Worked example on crystals that contain sulfur: net spin moments per atom

The values in the table were not taken from experiment but calculated with LDA in GPAW: they gave the net spin moments per atom of 12 crystals that contain sulfur. Unlike the other columns, the mean atomic mass was not calculated but taken from the chemical formula.

```
crystal    structure  mean atomic mass (u)  net moment per atom (μB)
CaMnSO2       P4/mmm                 31.81                      0.00
MgMn2S4       spinel                 37.49                      0.57
MnS        rock salt                 43.50                      1.66
MnCdSb2S2         Pm                 79.16                      0.34
LiCrS2         P-3m1                 30.76                      0.75
NbReS4         P-6m2                 67.89                      0.00
FeCu2SnS4       Fmm2                 53.74                      0.00
TaVS5           Pmm2                 56.03                      0.04
MnZnS2        P4/mmm                 46.11                      0.98
Cs2GaFeS4         C2                 64.95                      0.00
Cr2S3            R-3                 40.03                      0.00
Ce2SnS5         Pbam                 69.91                      0.17
```

In this table, the mean atomic mass and the net spin moment per atom showed no clear relation to each other. The 5 crystals that contain manganese had a mean net spin moment per atom of 0.71 μB, against 0.14 μB for the rest. Calculations of this kind did not show whether all of these crystals can be made, and some of them exist only on paper.